For 9 crystals that contain aluminium, we calculated the minimum direct gaps using optB88-vdW as implemented in CP2K 2026.2, and the results are collected here. We used structures previously relaxed at the PBE level. The mean atomic mass is set by the formula, not by the calculations.

| crystal | minimum direct gap (eV) | mean atomic mass (u) |
|---|---|---|
| AlGaIn2N4 (Pmm2) | 0.4 | 48 |
| InAlN2 (R3m) | 0.8 | 42 |
| Sc4AlInN6 (Pmmn) | 1.0 | 34 |
| YSc4Al2N7 (R3m) | 1.1 | 30 |
| Sc2AlGaN4 (Pmm2) | 1.8 | 30 |
| HfAlN2F (P-6m2) | 2.0 | 50 |
| ScAlGaN3 (C2/c) | 2.3 | 31 |
| YAl2BN4 (Pm) | 2.4 | 26 |
| LaLuAl2O6 (R3) | 5.4 | 46 |

No clear trend links the mean atomic mass to the minimum direct gap within this table. The 3 crystals that contain indium have a mean minimum direct gap of 0.7 eV, compared with 2.5 eV for the rest.

These results do not tell us if every crystal listed can be made. Some exist only on paper.